# Crystals of four elements: effective hole mass and elastic constant C11

We calculated the effective hole mass and elastic constant C11 of 11 crystals of four elements with PBE in CP2K, and the table summarizes the results.

| crystal | hole mass (mₑ) | C11 (GPa) |
|---|---|---|
| Hf2SiSnO8 (I-4m2) | 3.1 | 31 |
| LiY3Te2S3 (P-62m) | 0.6 | 46 |
| CsNaPb2F6 (R3) | 0.8 | 47 |
| SrLi3AlTe4 (P-43m) | 0.7 | 49 |
| Cs2SnPbCl6 (P4/mmm) | 0.2 | 50 |
| MgScS2I (I-4m2) | 1.0 | 54 |
| GaIn2BiO6 (R3) | 2.1 | 233 |
| ScPb2SbO6 (Fm-3m) | 0.6 | 245 |
| LuGa2InO6 (P-3m1) | 2.2 | 252 |
| ZrTiPb2O6 (P4/mmm) | 0.4 | 278 |
| YTaSi2O8 (I-4m2) | 2.4 | 375 |

The elastic constant C11 is highest for YTaSi2O8 (375 GPa) and lowest for Hf2SiSnO8 (31 GPa). The effective hole mass and the elastic constant C11 do not appear to be related in any clear way for these crystals. If we separate out the 6 crystals that contain oxygen, their mean elastic constant C11 comes to 236 GPa, against 49 GPa for the rest.